The table lists the volume per atom, bulk modulus and shear modulus of 7 crystals of space group P4/mmm, calculated with vdW-DF-C09 in SIESTA 5.4.2.

\begin{tabular}{lrrr}
\hline
crystal & volume per atom (Å³) & bulk modulus (GPa) & shear modulus (GPa) \\
\hline
RbTlH2 & 20.083 & 22 & 12.1 \\
YH2F & 19.316 & 48 & 19.8 \\
CaSn3Se2S2 & 25.603 & 59 & 32.0 \\
AgAu & 17.057 & 142 & 35.1 \\
WS2O & 20.734 & 139 & 63.4 \\
Ni2CN & 8.287 & 292 & 76.9 \\
WSO2 & 17.039 & 181 & 90.1 \\
\hline
\end{tabular}

Values of the volume per atom lie between 8.287 Å³, for Ni2CN, and 25.603 Å³, for CaSn3Se2S2. The bulk modulus mostly decreases as the volume per atom increases. The trend does not hold for CaSn3Se2S2 and RbTlH2. Although the volume per atom of CaSn3Se2S2 is larger (25.603 Å³ compared with 20.083 Å³), its bulk modulus is higher, at 59 GPa against 22 GPa. The 3 crystals that contain sulfur have a mean volume per atom of 21.125 Å³, compared with 16.186 Å³ for the others.